**Computed maximum shift of a host atom, outward shift of the neighbours and defect formation energy for point defects in crystals that contain silicon**

For 12 point defects in crystals that contain silicon, the table gives the maximum shift of a host atom, outward shift of the neighbours and defect formation energy as calculated with MACE-MPA-0 in MACE.

| crystal | crystal structure | defect | max. shift of a host atom (Å) | mean outward shift of neighbours (Å) | defect formation energy (eV) |
|---|---|---|---|---|---|
| TaAlSi2O8 | I-4m2 | Al-on-Si antisite (site 2 of 2), cell of 24 atoms | 0.1 | 0.098 | 1.9 |
| TiTaSi2 | R-3m | Ta-on-Ti antisite, cell of 28 atoms | 0.0 | 0.034 | 0.8 |
| Ti3CoNi4Si4 | Pm | Ni vacancy (site 4 of 4), cell of 23 atoms | 0.1 | -0.015 | 2.2 |
| Pt4Si3Ge | Pm | Si-on-Pt antisite (site 4 of 4), cell of 32 atoms | 0.2 | -0.015 | 2.6 |
| Si5PbC6 | P3m1 | C vacancy (site 5 of 6), cell of 35 atoms | 0.1 | -0.025 | 3.2 |
| Cr3Si | Pm-3n | Si vacancy, cell of 31 atoms | 0.0 | -0.047 | 4.0 |
| Y2AlSi2 | Immm | Si vacancy, cell of 34 atoms | 0.1 | -0.047 | 1.8 |
| TiSiC2 | R3m | Si-on-Ti antisite, cell of 28 atoms | 0.1 | -0.100 | -0.1 |
| Si2C | P3m1 | C-on-Si antisite (next to 4 C), cell of 24 atoms | 0.3 | -0.224 | 3.2 |
| SiGe | Cm | Ge vacancy (site 6 of 6), cell of 35 atoms | 0.3 | -0.234 | 2.6 |
| Si4GeC | Imm2 | C-on-Si antisite (next to 1 C), cell of 30 atoms | 0.3 | -0.303 | 1.4 |
| Si3Sn | P-4m2 | Sn vacancy, +1.6% biaxial strain in the (001) plane, cell of 31 atoms | 0.5 | -0.445 | 2.8 |

No crystal in the table exceeds the outward shift of the neighbours of the Al-on-Si antisite in TaAlSi2O8 (0.098 Å), and none falls below that of the Sn vacancy in Si3Sn (-0.445 Å). On the whole, the outward shift of the neighbours falls as the maximum shift of a host atom rises, though not in every case. The tendency does not hold for the Al-on-Si antisite in TaAlSi2O8 and the Si vacancy in Cr3Si: the maximum shift of a host atom of the Al-on-Si antisite in TaAlSi2O8 is larger (0.1 Å against 0.0 Å), but its outward shift of the neighbours, 0.098 Å, is larger than that of the Si vacancy in Cr3Si, -0.047 Å.